Values of Poisson's ratio, Young's modulus and formation energy for crystals with the Heusler structure

Each row holds one of 9 crystals with the Heusler structure. The columns give Poisson's ratio, Young's modulus and formation energy. The values come from calculations with PBEsol in Quantum ESPRESSO 7.5.

| crystal | Poisson's ratio | Young's modulus (GPa) | formation energy (eV/atom) |
|---|---|---|---|
| MgCdAg2 | 0.37 | 67.50 | -0.19 |
| LiZnCu2 | 0.37 | 81.07 | -0.09 |
| BeAlNi2 | 0.36 | 152.22 | -0.51 |
| Y2AgAu | 0.33 | 86.91 | -0.61 |
| TiAlCu2 | 0.31 | 169.31 | -0.33 |
| Ga2RhRu | 0.29 | 275.92 | -0.55 |
| Sc2ZnCd | 0.29 | 102.52 | -0.33 |
| TaAlRu2 | 0.27 | 361.18 | -0.71 |
| NaLi2Sb | 0.18 | 58.61 | -0.59 |

A higher formation energy mostly goes with a higher Poisson's ratio. This is a tendency, not a strict rule. The tendency fails for Sc2ZnCd and Y2AgAu. The formation energy is -0.33 eV/atom for Sc2ZnCd and -0.61 eV/atom for Y2AgAu. The Poisson's ratio is 0.29 for Sc2ZnCd and 0.33 for Y2AgAu, so that of Sc2ZnCd is lower.